The values in the table come from LDA (VWN)+SOC calculations in FLEUR and give the density of states near the Fermi level and Fermi velocity of 7 crystals that contain gold. A relaxation with PBEsol provides the crystal structures used here. We take the mean atomic mass directly from the formula rather than from the calculations.

```
crystal	DOS within 0.2 eV of the Fermi level (states/eV per atom)	mean atomic mass (u)	mean Fermi velocity (×10⁵ m/s)
AgAu2 (I4/mmm)	0.29	167.3	11.5
Al2Au (antifluorite)	0.30	83.6	10.3
Ga2Au (antifluorite)	0.31	112.1	10.7
Au2Pd (I4/mmm)	0.31	166.8	8.7
AuSn (NiAs type)	0.32	157.8	11.0
InAu2 (I4/mmm)	0.33	169.6	10.9
In2Au (antifluorite)	0.35	142.2	10.9
```

The table shows no clear relation between the mean atomic mass and the density of states near the Fermi level. The series Al2Au 0.30 states/eV per atom, Ga2Au 0.31 states/eV per atom, In2Au 0.35 states/eV per atom differs only in one element, taken from successive rows of one group, and the density of states near the Fermi level rises throughout.